We list 19 crystals that contain indium in the table below. Each row shows the maximum zone-centre phonon frequency without LO shift, density and minimum optical phonon frequency of one crystal. These values were computed with PET-OMat-S in UPET.

```
crystal              max. phonon at Γ, no LO shift (cm⁻¹)  density (g/cm³)  min. optical phonon at Γ (cm⁻¹)
In3Ni2Au3Pd4 (P3m1)                                   191           12.308                               31
In3Ni2Cu2Sn (Pmm2)                                    210            8.481                               44
Mn3Ga2InNi6 (P-3m1)                                   258            8.415                               61
ScIn2N3 (Immm)                                        496            6.974                              126
Sc2GaInN4 (Pmmm)                                      602            5.938                              −60
Ga3InAsN3 (P3m1)                                      584            5.931                               59
AlGa3In2N6 (Pm)                                       716            5.871                               92
Y3AlInN5 (Cm)                                         579            5.861                             −268
AgInTe2 (I-42d)                                       153            5.655                               28
GaIn7Sb7P (Cm)                                        295            5.325                               26
AlIn (Fd-3m)                                          133            5.199                               89
Sc3AlInN5 (I4mm)                                      757            5.066                             −136
RbInCuN2 (P-4m2)                                      516            4.781                               39
Al2InN3 (I-4m2)                                       702            4.759                              157
AlInCdTe2S2 (C2)                                      418            4.474                               48
Be3InAs2P (P-6m2)                                     572            4.443                             −175
Ga4In3P7 (R3m)                                        361            4.289                               35
Al2GaIn5S8 (C2)                                       428            3.998                              −25
Al6In (C2/m)                                          306            3.598                               43
```

Sorting these crystals by density gives no clear pattern in the maximum zone-centre phonon frequency without LO shift.

The table lists imaginary phonon frequencies as negative numbers. Any negative entry therefore signals an imaginary mode. Such a mode tells us that the structure is not stable in this form.